## The minimum optical phonon frequency and maximum zone-centre phonon frequency without LO shift of crystals of three elements

This table gives the minimum optical phonon frequency and maximum zone-centre phonon frequency without LO shift for 13 crystals of three elements. The values come from calculations with PET-OMAD-S, done in UPET 0.3.1. The mean atomic mass is not a result of the calculations. It follows from the formula.

```
crystal            min. optical phonon at Γ (cm⁻¹)  max. phonon at Γ, no LO shift (cm⁻¹)  mean atomic mass (u)
YH2Cl (P6/mmm)                                  27                               1321.59                  31.6
InB2N3 (Cm)                                    155                               1221.30                  29.7
AlGa3P4 (P3m1)                                  59                                433.83                  45.0
NbCu3S4 (P-43m)                                 87                                422.28                  51.5
NbAl6W (Cmmm)                                  −59                                403.64                  54.8
NaLi2Ga2 (I4/mmm)                               49                                356.16                  35.3
LiGaSe2 (I-42d)                                 68                                352.32                  58.7
CoSbS (P2_13)                                  110                                345.33                  70.9
Nb3Al2W3 (R32)                                  90                                312.71                 110.5
ZnAl4Pt (I422)                                  89                                311.87                  61.4
MgSn5As4 (P-42m)                               −31                                212.79                  91.8
BaAuSb (P6_3/mmc)                               44                                139.70                 152.0
SrTlHg2 (Heusler)                               60                                110.64                 173.3
```

The minimum optical phonon frequency of InB2N3 is 155 cm⁻¹, the highest in the table. The minimum optical phonon frequency of NbAl6W is −59 cm⁻¹, the lowest. In this table, the minimum optical phonon frequency and the maximum zone-centre phonon frequency without LO shift show no clear relation. A negative entry in the table marks an imaginary phonon frequency. It indicates that the structure is unstable in this form.